# Bulk modulus, mean nearest-neighbour distance and Poisson's ratio across crystals of three elements

We calculate the bulk modulus, mean nearest-neighbour distance and Poisson's ratio of 9 crystals of three elements with PET-OMat-S, running UPET 0.3.1, and collect the results in this table. The formula alone fixes the mean atomic mass, so this column is not a calculated result.

| crystal | bulk modulus (GPa) | mean nearest-neighbour distance (Å) | Poisson's ratio | mean atomic mass (u) |
|---|---|---|---|---|
| PtRhPb4 (I422) | 75 | 2.9784 | 0.39 | 188 |
| RuWN (P4/nmm) | 325 | 2.3024 | 0.31 | 100 |
| TaNbN2 (Pmma) | 338 | 2.2194 | 0.28 | 75 |
| Co2NiRu (P4/mmm) | 174 | 2.5057 | 0.24 | 69 |
| VMnAs2 (P-3m1) | 103 | 2.5002 | 0.27 | 64 |
| TiAl2Ag (Heusler) | 98 | 2.7713 | 0.36 | 52 |
| TiMoN2 (P-3m1) | 299 | 2.1480 | 0.25 | 43 |
| TiAl10W (P312) | 106 | 2.7715 | 0.21 | 42 |
| Ga5B2N7 (R3m) | 198 | 1.7878 | 0.41 | 33 |

As a rule, though not without exceptions, the mean nearest-neighbour distance is smaller where the bulk modulus is higher. Compare RuWN with Ga5B2N7: RuWN has a higher bulk modulus (325 GPa against 198 GPa), and still its mean nearest-neighbour distance is larger (2.3024 Å against 1.7878 Å). Averaged over the 4 crystals that contain nitrogen, the bulk modulus comes to 290 GPa. The other crystals give a mean of 111 GPa. TaNbN2 has the highest bulk modulus in the table, at 338 GPa, and PtRhPb4 has the lowest, at 75 GPa.